Below you'll find band gaps for 13 crystals that contain oxygen. These are calculated values. I used VASP with RPBE. The structures were relaxed with LDA before these calculations. I didn't calculate the mean atomic mass. It's taken from the formula of each crystal. The band gaps here are from RPBE, which usually puts them below measured values.

| crystal | band gap (eV) | mean atomic mass (u) |
|---|---|---|
| La2AlRuO6 (P4/mmm) | 0.0 | 50.2 |
| RbW2O6 (Fd-3m) | 0.0 | 61.0 |
| VWO5 (I4mm) | 0.0 | 45.0 |
| ZrWO5 (I4mm) | 1.5 | 50.7 |
| HfWO5 (I4mm) | 1.7 | 63.2 |
| GeO2 (rutile) | 2.0 | 34.9 |
| WSnO5 (I4mm) | 2.4 | 54.6 |
| SrTiSnPbO6 (Pmm2) | 2.9 | 55.7 |
| Ba2TiSnO6 (P4mm) | 2.9 | 53.7 |
| WPbO4 (I4_1/a) | 2.9 | 75.8 |
| La2ScAlO6 (P4/mmm) | 3.0 | 44.6 |
| BaSrTiSnO6 (Pmm2) | 3.1 | 48.8 |
| SrCaTiSnO6 (Pmm2) | 3.3 | 39.0 |

Of these crystals, 4 contain titanium. Their mean band gap is 3.0 eV, against 1.5 eV for the rest. I looked for a relation between band gap and mean atomic mass. In this table there isn't a clear one.